# Minimum direct gaps of crystals that contain iodine

We calculated the minimum direct gaps of 12 crystals that contain iodine with WC, using ABINIT 10.8.3. The results are shown in the table below. Before these calculations, the crystal structures had been relaxed with PBEsol. Unlike the other columns, the mean atomic mass needs no calculation of this kind. We can work it out from the formula alone.

```
crystal	minimum direct gap (eV)	mean atomic mass (u)
CsSrI3 (Cm)	4.0	120.2
Li6MgI8 (Fm-3m)	3.4	72.1
Cs2IF (P4/mbm)	3.2	102.9
Ba2NaIO6 (Fm-3m)	2.3	52.1
Cs2NaScI6 (Fm-3m)	2.2	109.5
CsRbZrI3Br3 (C2)	1.9	103.3
Ca2PI (R-3m)	1.8	59.5
CsPbI3 (cubic perovskite)	1.2	144.2
TlGeI2Br (Cm)	0.9	122.1
RbGeI2Br (Cm)	0.8	98.4
CsGeI2Br (Cm)	0.7	107.8
CsRbSnI3Br3 (C2)	0.6	106.4
```

In this table, the minimum direct gap and the mean atomic mass do not seem to be related in any clear way. The minimum direct gap spans a range from 0.6 eV for CsRbSnI3Br3 up to 4.0 eV for CsSrI3. These are the smallest and largest values in the table.